Calculated band gaps for crystals of space group I4mm

7 crystals of space group I4mm with their band gaps, calculated with PBE in ABINIT 10.8.3. Mean atomic mass comes from the formula alone. As is usual for PBE, the band gaps here are likely smaller than measured. These calculations do not show whether all of these crystals can be made. Some exist only on paper.

| crystal | mean atomic mass (u) | band gap (eV) |
|---|---|---|
| Sr2CaTi2O7 | 35.3 | 1.9 |
| BaSrTi2O6 | 41.7 | 1.8 |
| Sr2CaZr2O7 | 42.5 | 3.2 |
| TaVO5 | 44.6 | 0.2 |
| Ba3Zr2Te3S4 | 92.1 | 0.0 |
| Pb5Te3SeS | 153.0 | 0.5 |
| Ta2W2Mo | 165.1 | 0.0 |

Mostly, a crystal with a larger band gap has a lower mean atomic mass. Sr2CaZr2O7 and Sr2CaTi2O7 go against this. Sr2CaZr2O7 has the larger band gap (3.2 eV against 1.9 eV) but a higher mean atomic mass (42.5 u against 35.3 u). The 3 crystals that contain strontium have a mean band gap of 2.3 eV, the others 0.2 eV.